For 7 crystals of space group Imma that contain nitrogen, the band gaps were calculated with PBE in FLEUR MaX-R8.1. The values are given below. Relaxation of the structures had been done with PBEsol in advance. Unlike the other columns, the mean atomic mass is fixed by the formula.

| crystal | band gap (eV) | mean atomic mass (u) |
|---|---|---|
| ScGa2InN4 | 0.910 | 44.41 |
| HfNbN2 | 0.000 | 74.85 |
| ScAlGaInN4 | 1.980 | 39.06 |
| TiMoN | 0.000 | 52.61 |
| Sc2AlInN4 | 0.713 | 35.97 |
| ScAl2InN4 | 1.896 | 33.72 |
| Ge2SiN4 | 2.409 | 32.77 |

The mean atomic mass and the band gap tend to move in opposite directions. Against the tendency, the band gap of ScGa2InN4 is larger than that of Sc2AlInN4 (0.910 eV against 0.713 eV), although ScGa2InN4 has the higher mean atomic mass (44.41 u against 35.97 u).

The band gaps obtained with PBE are usually underestimated relative to measurement.